# Calculated formation energy, bulk modulus, transverse speed of sound and Young's modulus of crystals that contain iron

For 15 crystals that contain iron, the formation energy, bulk modulus, transverse speed of sound and Young's modulus were calculated with PET-OMat-S, using UPET. The results are given in the table below.

```
crystal,structure,formation energy (eV/atom),bulk modulus (GPa),transverse speed of sound (km/s),Young's modulus (GPa)
FeNi3CuPt3,P-4m2,-0.156,188,2.32,201.15
FeCo3Si2,Cm,-0.389,200,2.81,160.03
FeCoB,Cm,-0.287,241,3.97,317.11
MnFeB,P4/mbm,-0.340,174,4.13,310.78
Y3Sc3FeSb2,Amm2,-0.585,62,2.52,85.14
Mn2FeNi,P2/m,0.046,105,3.29,211.79
FeCo2Pd,Pmmm,0.053,147,2.34,139.04
GaFe3C,Pm-3m,-0.088,200,3.84,293.32
MnFeNiPt5,Immm,-0.275,170,2.34,229.68
Ti2FeNiSn2,P-4m2,-0.322,113,2.35,103.14
AlFe2Re,Heusler,-0.113,231,2.42,175.71
FeCoNi8PdPt,Pm,-0.026,183,2.81,214.69
NdFeCuSi3,P-6m2,-0.371,127,3.17,165.11
Fe8CN,Fm-3m,0.014,160,2.46,122.11
Fe2CoPd,Cmmm,0.005,170,2.38,138.62
```

In this set of crystals, the formation energy does not follow the transverse speed of sound in any recognizable way. The mean formation energy is 0.011 eV/atom for the 3 crystals that contain palladium and -0.239 eV/atom for the others.